Below are the maximum zone-centre phonon frequency without LO shift, volume per atom and minimum direct gap of 19 crystals of space group I-4. They were calculated with the unnamed plane-wave code, using HSE06.

| crystal | max. phonon at Γ, no LO shift (cm⁻¹) | volume per atom (Å³) | minimum direct gap (eV) |
|---|---|---|---|
| LiAl2AgTe4 | 329.4 | 30.353 | 2.7 |
| GeSnS4 | 400.2 | 27.131 | 3.3 |
| InAgGeSe4 | 280.6 | 27.000 | 1.9 |
| SiSnPb2P4 | 476.5 | 24.825 | 0.8 |
| In2AgAuS4 | 327.4 | 24.502 | 0.9 |
| LiIn2AgS4 | 339.6 | 23.837 | 2.4 |
| LiAgB2Te4 | 552.4 | 23.609 | 2.1 |
| NaCdAgSiS4 | 525.0 | 23.331 | 2.9 |
| In2CuAgS4 | 326.9 | 23.106 | 1.3 |
| ZnCdSi2As4 | 400.7 | 22.828 | 1.7 |
| CdAgAuSiS4 | 504.2 | 22.231 | 1.7 |
| AlGaCu2Se4 | 352.9 | 22.049 | 1.8 |
| BeCdSi2As4 | 481.2 | 21.344 | 1.8 |
| AlGaS5 | 484.0 | 21.338 | 3.0 |
| Zn2SiSnP4 | 469.9 | 20.881 | 2.2 |
| AlGaCu2S4 | 437.8 | 18.812 | 2.6 |
| LiAgB2Se4 | 615.3 | 18.385 | 2.9 |
| LiAgB2S4 | 691.1 | 15.444 | 3.5 |
| LiAgB2O4 | 969.5 | 8.471 | 5.3 |

Crystals with a larger volume per atom mostly had a lower maximum zone-centre phonon frequency without LO shift. LiAgB2Te4 was an exception when compared with AlGaCu2S4. Its volume per atom was larger, 23.609 Å³ against 18.812 Å³, and yet its maximum zone-centre phonon frequency without LO shift was higher, 552.4 cm⁻¹ against 437.8 cm⁻¹. Averaged over the 4 crystals that contain boron, the volume per atom was 16.477 Å³. For the remaining crystals the mean was 23.571 Å³.